Here we compare 9 crystals of space group Pm that contain silicon. For each one the table gives the density, mean nearest-neighbour distance and lattice parameter b. The values come from PBEsol calculations in the unnamed code.

| crystal | density (g/cm³) | mean nearest-neighbour distance (Å) | b (Å) |
|---|---|---|---|
| HfTiW2Si4 | 9.90 | 2.5103 | 4.0096 |
| HfTi2MoSi4 | 6.75 | 2.4803 | 3.6732 |
| Nb3CoNi4Si4 | 7.47 | 2.3548 | 3.6250 |
| Ti4CoNi3Si4 | 5.85 | 2.3688 | 3.6237 |
| Ni2PtRuSi2Ge2 | 9.27 | 2.3717 | 3.4298 |
| PdIr3Si3Ge | 12.00 | 2.4137 | 3.4212 |
| Ni6PtRuSi8 | 7.27 | 2.2938 | 3.2230 |
| Ni3MoSi2Ge2 | 7.41 | 2.3525 | 3.1097 |
| Ni3RuSi2Ge2 | 7.73 | 2.3308 | 3.1025 |

As a rule, a larger lattice parameter b comes with a larger mean nearest-neighbour distance. The rule is a tendency, not a law. An exception is Nb3CoNi4Si4 against PdIr3Si3Ge. Its lattice parameter b is larger (3.6250 Å against 3.4212 Å), yet its mean nearest-neighbour distance is smaller (2.3548 Å against 2.4137 Å).

The mean lattice parameter b is 3.7688 Å for the 3 crystals that contain titanium and 3.3185 Å for all others. The lattice parameter b ranges from 3.1025 Å for Ni3RuSi2Ge2 to 4.0096 Å for HfTiW2Si4.